## Elastic constant C11, Debye temperature and lattice parameter a for a set of crystals with the rock-salt structure

This table contains 14 crystals with the rock-salt structure together with their elastic constant C11, Debye temperature and lattice parameter a, each calculated with SCAN as implemented in VASP 6.6.1.

```
crystal  C11 (GPa)  elastic Debye temperature (K)   a (Å)
KI            33.0                            140  7.0583
PbTe         117.7                            185  6.4996
NaI           40.1                            168  6.4236
SnTe         126.8                            223  6.3400
PbSe         131.9                            206  6.1490
SnSe         138.3                            253  6.0014
RbF           69.8                            229  5.6114
ZrC          479.2                            714  4.7062
InN          310.6                            518  4.6509
ZrN          561.0                            668  4.5849
HfN          636.0                            509  4.4974
TaC          766.9                            590  4.4458
TaN          777.0                            410  4.3830
VC           672.6                           1033  4.1440
```

With 1033 K, the Debye temperature of VC is the highest in the set. With 140 K, that of KI is the lowest. In general, the Debye temperature is lower where the lattice parameter a is larger. Compared with TaN, ZrC has a larger lattice parameter a (4.7062 Å against 4.3830 Å) and nevertheless a higher Debye temperature (714 K against 410 K).